# Calculated volume per atom, Poisson's ratio, formation energy and bulk modulus for crystals that contain beryllium

Listed here are 6 crystals that contain beryllium, each with its volume per atom, Poisson's ratio, formation energy and bulk modulus as calculated in MACE at the MACE-MPA-0 level.

```
crystal      structure  volume per atom (Å³)  Poisson's ratio  formation energy (eV/atom)  bulk modulus (GPa)
BeSnTeC     I2_12_12_1                19.195            0.356                       0.360               62.30
Be3PbO4          P-62c                10.726            0.295                      −2.369              130.17
ZnBeTe2           P3m1                26.330            0.291                      −0.409               54.52
Be3HgSeS3         P3m1                18.010            0.289                      −0.664               74.02
Be3CdTe3Se        Pmm2                24.470            0.282                      −0.448               62.26
Na2BeSiO4           Pc                11.120            0.249                      −2.592               89.01
```

Ranking the crystals by bulk modulus gives the reverse of the ranking by volume per atom, all the way through. Be3PbO4 shows the highest bulk modulus in this set, 130.17 GPa, and ZnBeTe2 the lowest, 54.52 GPa.